## Mean nearest-neighbour distance and surface energy of films with (11-20) faces

For 9 films with (11-20) faces, we calculated the mean nearest-neighbour distance and surface energy with MACE-MPA-0, running MACE 0.3.16. Here is what came out.

\begin{tabular}{lrrrr}
\hline
crystal & crystal structure & film & mean nearest-neighbour distance (Å) & surface energy (J/m²) \\
\hline
MoSiC2(11-20) & P6\_3mc & 6.2 Å & 1.8773 & 2.097 \\
NiBi(11-20) & NiAs type & 4.1 Å & 2.6007 & 0.586 \\
GaInO3(11-20) & R3c & 7.9 Å & 1.9461 & 1.088 \\
FeCo(11-20) & R-3m & 8.9 Å & 2.4507 & 2.380 \\
ScAlO3(11-20) & R-3 & 5.1 Å & 1.8762 & 1.359 \\
EuGdO2(11-20) & R3m & 5.7 Å & 2.2220 & 0.645 \\
HfBe2(11-20) & P6/mmm & 3.8 Å & 2.3737 & 2.206 \\
Ag(11-20) & R-3m & 7.2 Å & 2.8573 & 0.832 \\
TiW2(11-20) & CdI2 type & 11.1 Å & 2.7085 & 2.772 \\
\hline
\end{tabular}

Across these crystals, the mean nearest-neighbour distance does not follow the surface energy in any obvious direction. The surface energy is highest for TiW2(11-20) and lowest for NiBi(11-20), with values of 2.772 J/m² and 0.586 J/m². If we take only the 3 crystals that contain oxygen, their mean surface energy is 1.031 J/m², while the rest of the table averages 1.812 J/m².